# Calculated effective hole mass and band gap, crystals of space group Pm

For 9 crystals of space group Pm I ran LDA calculations in SIESTA. The table gives the resulting effective hole mass and band gap. Structural relaxation was done separately, with PBE.

| crystal | hole mass (mₑ) | band gap (eV) |
|---|---|---|
| ZrSi4GeN8 | 1.2 | 2.322 |
| Ba2SrTi3O9 | 1.4 | 2.152 |
| GaInB2N4 | 0.7 | 1.931 |
| ScAlIn2N4 | 0.5 | 1.240 |
| AlIn2BN4 | 0.4 | 0.891 |
| CsRbCdSnI6 | 0.3 | 0.842 |
| AlIn5P6 | 0.1 | 0.722 |
| AlGaIn2N4 | 0.3 | 0.656 |
| ScGa2BP4 | 0.7 | 0.536 |

Where the effective hole mass is larger, the band gap is mostly larger as well. Compare ScGa2BP4 and CsRbCdSnI6. The effective hole mass of ScGa2BP4 is larger (0.7 mₑ against 0.3 mₑ), but its band gap, 0.536 eV, is smaller than that of CsRbCdSnI6, 0.842 eV.